## Table of electron affinity, ionisation energy and band gap for films with (100) faces that contain oxygen

This table gives calculated values of the electron affinity, ionisation energy and band gap for 17 films with (100) faces that contain oxygen, obtained with PBEsol in VASP. Before these calculations, the structures had been relaxed with a different method, PBE.

| crystal | crystal structure | film | electron affinity (eV) | ionisation energy (eV) | band gap (eV) |
|---|---|---|---|---|---|
| Sr2MgB2O6(100) | C2/m | 12.0 Å | 1.1 | 4.4 | 3.36 |
| Lu2Si3N4O3(100) | P-42_1m | 11.4 Å | 3.4 | 4.8 | 1.41 |
| HfO2(100) | P4_2/nmc | 5.4 Å | 2.3 | 4.8 | 2.56 |
| ZrO2(100) | P4_2/nmc | 5.4 Å | 2.4 | 5.0 | 2.64 |
| Mg2Ti3O8(100) | C2/m | 4.9 Å | 2.6 | 5.4 | 2.77 |
| LiSiNO(100) | Pca2_1 | 5.2 Å | 2.5 | 5.9 | 3.43 |
| SrTiO3(100) | I4/mcm | 11.1 Å | 3.8 | 6.2 | 2.46 |
| TiSiO4(100) | Pmn2_1 | 8.5 Å | 4.1 | 6.3 | 2.15 |
| KClO3(100) | Pnma | 6.9 Å | 0.9 | 6.6 | 5.65 |
| ScInO3(100) | C2/m | 17.3 Å | 4.4 | 6.7 | 2.30 |
| ZrHfO4(100) | I-4m2 | 8.0 Å | 2.9 | 6.8 | 3.88 |
| ScPO4(100) | I-4 | 14.3 Å | 4.0 | 6.9 | 2.84 |
| Al2O3(100) | C2/m | 17.4 Å | 2.8 | 6.9 | 4.12 |
| HfTiO4(100) | Pmn2_1 | 7.8 Å | 3.6 | 7.4 | 3.84 |
| TiO2(100) | I4_1/amd | 3.8 Å | 4.9 | 7.5 | 2.58 |
| ZrGeO4(100) | Cmmm | 6.6 Å | 6.3 | 7.9 | 1.60 |
| ZnSO4(100) | I-4 | 5.0 Å | 4.0 | 8.2 | 4.24 |

In most of the table, where the electron affinity is larger, the ionisation energy is higher as well. Lu2Si3N4O3(100) and KClO3(100) run against this tendency. Although the electron affinity of Lu2Si3N4O3(100) is larger, 3.4 eV as against 0.9 eV, its ionisation energy (4.8 eV) is lower than that of KClO3(100) (6.6 eV). Of the crystals listed, ZnSO4(100) has the highest ionisation energy, 8.2 eV, and Sr2MgB2O6(100) has the lowest, 4.4 eV.